For 16 crystals that contain zinc, the mean nearest-neighbour distance and formation energy were calculated with PBEsol, using Quantum ESPRESSO. The results are given in the table below.

| crystal | structure | mean nearest-neighbour distance (Å) | formation energy (eV/atom) |
|---|---|---|---|
| Sc2ZnCd | Heusler | 2.9429 | -0.3341 |
| KZn2BO3F2 | R32 | 1.7664 | -2.1663 |
| TiZn2Pd | P4/mmm | 2.6223 | -0.3572 |
| ZnGa2Se4 | Ama2 | 2.4049 | -0.5977 |
| ZnBeS2 | I-42d | 2.1563 | -0.9598 |
| Sr3ZnFe2O6 | P4/mmm | 2.1124 | -2.0063 |
| ZnCd4Te5 | R3m | 2.7582 | -0.3607 |
| MgZnGeS4 | Imma | 2.4047 | -0.6496 |
| ZnHg2PbTe4 | R3m | 2.7929 | -0.1490 |
| Mg2Zn5CdO8 | P1 | 1.9792 | -1.7053 |
| Hf2Ti2ZnAu | Cm | 2.7870 | -0.2910 |
| MgZn4CdO6 | P3 | 1.9803 | -1.5899 |
| Mg3ZnCd2Se3S3 | P31m | 2.4432 | -0.9862 |
| ZnPt | P2_13 | 2.5449 | -0.4426 |
| Mn4ZnCdO8 | F222 | 1.9233 | -1.5931 |
| ZnCu2Hg | Pmmm | 2.5724 | 0.0123 |

On the whole, a higher formation energy goes together with a larger mean nearest-neighbour distance in this table. The tendency does not hold for every pair. For ZnCu2Hg, the formation energy is higher than for Sc2ZnCd (0.0123 eV/atom and -0.3341 eV/atom), but the mean nearest-neighbour distance is smaller (2.5724 Å and 2.9429 Å). The mean nearest-neighbour distance ranges from 1.7664 Å for KZn2BO3F2 to 2.9429 Å for Sc2ZnCd.